I used the unnamed code with r2SCAN to calculate the defect formation energy, outward shift of the neighbours, maximum shift of a host atom and density of states near the Fermi level of 16 point defects in crystals that contain germanium, and the table lists the results.

| crystal | crystal structure | defect | defect formation energy (eV) | mean outward shift of neighbours (Å) | max. shift of a host atom (Å) | DOS within 0.4 eV of the Fermi level (states/eV per atom) |
|---|---|---|---|---|---|---|
| Si5Ge2SnC4 | P3m1 | Si-on-Ge antisite (3-fold site), cell of 48 atoms | -0.3 | -0.02 | 0.046 | 0.113 |
| SiGeSn2 | P3m1 | Si-on-Sn antisite (next to 3 Ge and 1 Si), cell of 32 atoms | 0.1 | -0.16 | 0.163 | 0.135 |
| SiGe | C2/c | Ge-on-Si antisite, cell of 32 atoms | 0.4 | 0.04 | 0.047 | 0.127 |
| Si2GeSnC2 | P3m1 | Ge-on-Si antisite (next to 4 C), cell of 24 atoms | 0.7 | 0.09 | 0.095 | 0.087 |
| Pt8Si5Ge3 | Pm | Si vacancy (site 1 of 4), cell of 31 atoms | 0.9 | 0.00 | 0.193 | 0.231 |
| WGe2 | I4/mmm | Ge vacancy, cell of 47 atoms | 1.1 | -0.07 | 0.390 | 0.281 |
| Si5Ge3C2 | Cm | C vacancy (site 1 of 2), cell of 29 atoms | 1.3 | -0.06 | 0.844 | 0.161 |
| LaPd2Ge2 | I4/mmm | Pd vacancy, cell of 24 atoms | 1.5 | -0.05 | 0.068 | 0.541 |
| LaIr3Ge2 | P6/mmm | Ir vacancy, cell of 35 atoms | 1.5 | 0.00 | 0.141 | 0.374 |
| Ge7Sn | Amm2 | Ge vacancy (site 3 of 5), cell of 31 atoms | 1.6 | -0.60 | 2.185 | 0.144 |
| SiGeSn | P3m1 | Ge vacancy (next to 4 Sn), cell of 23 atoms | 1.8 | -0.24 | 0.413 | 0.241 |
| SiGe2Pb | Cm | Pb vacancy (site 2 of 2), cell of 31 atoms | 2.0 | -0.47 | 0.618 | 0.257 |
| Ti6Ni16Ge7 | Fm-3m | Ge vacancy (site 2 of 2), cell of 28 atoms | 2.4 | -0.11 | 0.113 | 0.686 |
| LaCo2Ge | R-3m | La vacancy, cell of 31 atoms | 3.8 | -0.27 | 0.266 | 1.035 |
| Ta4GeC3 | P-43m | Ta vacancy, cell of 63 atoms | 3.9 | 0.19 | 0.363 | 0.399 |
| Si6GeSnC6 | R3m | Si vacancy (site 3 of 6), cell of 41 atoms | 6.3 | 0.37 | 0.439 | 0.168 |

A higher defect formation energy usually goes together with a higher density of states near the Fermi level in this table. Compared with the Pd vacancy in LaPd2Ge2, the Si vacancy in Si6GeSnC6 has a higher defect formation energy, 6.3 eV against 1.5 eV. Its density of states near the Fermi level, however, is lower: 0.168 states/eV per atom for the Si vacancy in Si6GeSnC6 and 0.541 states/eV per atom for the Pd vacancy in LaPd2Ge2. The Ge vacancy in Ge7Sn and the Ge vacancy in WGe2 also depart from the tendency. Although the defect formation energy of the Ge vacancy in Ge7Sn is higher, at 1.6 eV compared with 1.1 eV for the Ge vacancy in WGe2, its density of states near the Fermi level (0.144 states/eV per atom) is lower than that of the Ge vacancy in WGe2 (0.281 states/eV per atom). Among these crystals, the density of states near the Fermi level reaches its maximum of 1.035 states/eV per atom for the La vacancy in LaCo2Ge and its minimum of 0.087 states/eV per atom for the Ge-on-Si antisite in Si2GeSnC2.